**Comparing density of states near the Fermi level and work function across films with (11-20) faces**

Here, 6 films with (11-20) faces are listed with their density of states near the Fermi level and work function. Each value was computed with r2SCAN in VASP. Before these calculations, all structures were relaxed with PBEsol.

| crystal | crystal structure | film | DOS within 0.2 eV of the Fermi level (states/eV per atom) | work function (eV) |
|---|---|---|---|---|
| Y(11-20) | hcp | 5.4 Å | 1.9 | 2.928 |
| Ce2NiSi3(11-20) | P-6m2 | 4.0 Å | 1.6 | 3.971 |
| NbSi2C3(11-20) | P3m1 | 4.7 Å | 0.2 | 4.387 |
| NiPt(11-20) | WC type | 6.7 Å | 0.7 | 4.838 |
| NiTeSe(11-20) | P3m1 | 7.4 Å | 0.6 | 4.864 |
| NiMoP2(11-20) | P6_3/mmc | 5.0 Å | 0.4 | 4.892 |

Most crystals with a higher density of states near the Fermi level show a smaller work function. This does not have to hold for every pair. Comparing NiTeSe(11-20) and NbSi2C3(11-20) shows an exception. The density of states near the Fermi level is higher for NiTeSe(11-20) (0.6 states/eV per atom) than for NbSi2C3(11-20) (0.2 states/eV per atom). The work function, however, is larger for NiTeSe(11-20) (4.864 eV) than for NbSi2C3(11-20) (4.387 eV).